# Volume per atom, density and formation energy of crystals that contain tungsten

Using PET-OMat-S as implemented in UPET 0.3.1, the volume per atom, density and formation energy of 7 crystals that contain tungsten were calculated. The results are shown below. The mean atomic mass is not a result of the calculations but follows directly from the formula.

```
crystal  structure  volume per atom (Å³)  mean atomic mass (u)  density (g/cm³)  formation energy (eV/atom)
Au3W         Fm-3m                  17.3                 193.7           18.624                      0.5032
TaW2        I4/mmm                  16.8                 182.9           18.101                     -0.1075
Ni3PtW          Cm                  12.7                 111.0           14.507                     -0.1904
Ti3W5          R32                  16.4                 132.9           13.479                      0.0432
WMo3N2        C2/m                  12.3                  83.3           11.284                     -0.2434
TiWN2       P4/mmm                  10.0                  64.9           10.828                     -0.7955
Al10WMo       P321                  15.4                  45.8            4.943                     -0.1930
```

The formation energy and the volume per atom tend to rise together: a higher formation energy usually comes with a larger volume per atom. Not every pair follows the pattern. For Ni3PtW and Al10WMo, the formation energies are -0.1904 eV/atom and -0.1930 eV/atom, so Ni3PtW has the higher formation energy, yet the volumes per atom are 12.7 Å³ and 15.4 Å³, and the volume per atom of Ni3PtW is the smaller one. At 17.3 Å³, the volume per atom of Au3W is the largest listed here. The smallest value, 10.0 Å³, is that of TiWN2.